Computed work function and mean nearest-neighbour distance: films that contain gold

We calculated the work function and mean nearest-neighbour distance for 18 films that contain gold and collected the results in the table below. The method was PBEsol, and the program was VASP 6.6.1.

```
crystal,crystal structure,film,work function (eV),mean nearest-neighbour distance (Å)
InAuO2(10-10),R-3m,5.7 Å,5.8,2.014
Cu5Au3Ir2(110),–,"10 Å, Ir at the surface",5.4,2.612
TiAu2(001),–,"13 Å, Au at the surface",5.3,2.775
TlAuP2(11-20),R3m,8.1 Å,5.2,2.398
AuPd(11-20),WC type,7.0 Å,5.1,2.690
Ni2Au5Pd3(11-20),–,"7 Å, Ni at the surface",5.1,2.609
Zn2AgAu(110),Heusler,8.8 Å,4.8,2.661
CuAu2Pd3(11-20),–,"8 Å, Cu at the surface",4.8,2.569
Ag6AuSb(111),–,"9 Å, Sb at the surface",4.5,2.855
InCu2Au3Sn6(110),–,"7 Å, Cu at the surface",4.4,2.771
Mn3AuPd2(010),Cmmm,18.1 Å,4.4,2.682
AuSn2(001),I4/mmm,19.4 Å,4.4,2.974
ScInAu2(110),Heusler,9.5 Å,4.2,2.860
AuBi2(111),–,"8 Å, Bi at the surface",4.1,3.021
MgAu(110),CsCl type,9.2 Å,4.1,2.778
AuPdSn8(010),C222,17.4 Å,4.1,2.773
Mg3Au(0001),P6_3/mmc,17.0 Å,3.3,2.739
K2AuHg3(110),–,"9 Å, Au at the surface",3.2,2.989
```

Of all the crystals, AuBi2(111) had the largest mean nearest-neighbour distance (3.021 Å), while InAuO2(10-10) had the smallest (2.014 Å). As a rule, a larger work function went along with a smaller mean nearest-neighbour distance in this table. The rule was a tendency, and it had exceptions. The trend breaks for AuSn2(001) and Mg3Au(0001). Although the work function of AuSn2(001) is larger (4.4 eV, compared with 3.3 eV for Mg3Au(0001)), the mean nearest-neighbour distance of AuSn2(001) is larger (2.974 Å, compared with 2.739 Å).